We begin with a table of 10 point defects in crystals that contain tin and their density of states near the Fermi level, distance to the site's neighbours and change in volume per atom. The values come from calculations with PBE, carried out in CP2K.

```
crystal     crystal structure                                              defect  DOS within 0.4 eV of the Fermi level (states/eV per atom)  mean distance to neighbours (Å)  change in volume (%)
Si3GeSnC3                P3m1                                             8.33% N                                                       0.16                             2.04                   0.3
Si3Ge2SnC2                R3m                                               25% P                                                       0.17                             2.30                   7.0
SiGe2Sn                  P3m1                                              25% In                                                       0.15                             2.61                  -0.5
Ge2Sn                    P3m1                          Al-doped, cell of 24 atoms                                                       0.15                             2.66                   0.2
SiGe2Sn3                 P3m1                                             12.5% P                                                       0.14                             2.68                   0.4
Si2GeSn                   R3m  14.3% Sb, −2.4% biaxial strain in the (0001) plane                                                       0.23                             2.71                   1.1
Cd2Ni3Sn2                C2/m                                              25% In                                                       0.66                             2.72                  -0.3
Si7Sn5                     Cm                                            14.3% As                                                       0.25                             2.73                   2.0
Pd2Pt2GeSn               Pmmm                                              25% In                                                       0.40                             2.96                   2.7
Sn                   I4_1/amd                                            3.12% Al                                                       0.53                             2.99                  -1.0
```

No clear connection between the distance to the site's neighbours and the change in volume per atom can be seen among the crystals listed. Pd2Pt2GeSn with 25% In and Sn with 3.12% Al have nearly the same distance to the site's neighbours (2.96 Å and 2.99 Å), but clearly different changes in volume per atom: 2.7 % and -1.0 %.